**Young's modulus, longitudinal speed of sound, Debye temperature and bulk modulus across crystals that contain phosphorus**

Computed with MACE-MPA-0 (MACE): Young's modulus, longitudinal speed of sound, Debye temperature and bulk modulus for 13 crystals that contain phosphorus.

\begin{tabular}{lrrrr}
\hline
crystal & Young's modulus (GPa) & longitudinal speed of sound (km/s) & elastic Debye temperature (K) & bulk modulus (GPa) \\
\hline
In4Sb2AsP (Cm) & 48 & 3.7 & 196 & 46.31 \\
GaIn3As3P (Amm2) & 64 & 4.2 & 242 & 58.17 \\
Ga3InSbAs2P (Pm) & 66 & 4.2 & 254 & 52.50 \\
BPS3O (P1) & 70 & 5.7 & 436 & 40.64 \\
Al2SbP (P-4m2) & 89 & 5.8 & 359 & 72.02 \\
Ca4AsPO (I4mm) & 93 & 6.1 & 417 & 57.25 \\
AlP (Pa-3) & 105 & 7.4 & 502 & 83.12 \\
LaCdPO (R-3m) & 106 & 4.9 & 314 & 93.63 \\
Ta3Nb3P4C2 (P-3m1) & 179 & 5.3 & 368 & 171.28 \\
GaWP (C2) & 181 & 4.9 & 343 & 167.54 \\
TiNb2MnP2 (Pmn2\_1) & 231 & 6.6 & 496 & 183.87 \\
MnRuP2 (Pmc2\_1) & 304 & 7.1 & 583 & 206.19 \\
OsAsP (Pmn2\_1) & 326 & 6.1 & 470 & 203.99 \\
\hline
\end{tabular}

The bulk modulus and the Young's modulus tend to move together: higher bulk modulus, higher Young's modulus. One exception is GaIn3As3P. Its bulk modulus is higher than that of BPS3O (58.17 GPa vs 40.64 GPa), but its Young's modulus is lower (64 GPa vs 70 GPa). Split the table: the 3 crystals that contain indium average 59 GPa in Young's modulus, the others 168 GPa. The Young's modulus ranges from 48 GPa for In4Sb2AsP to 326 GPa for OsAsP.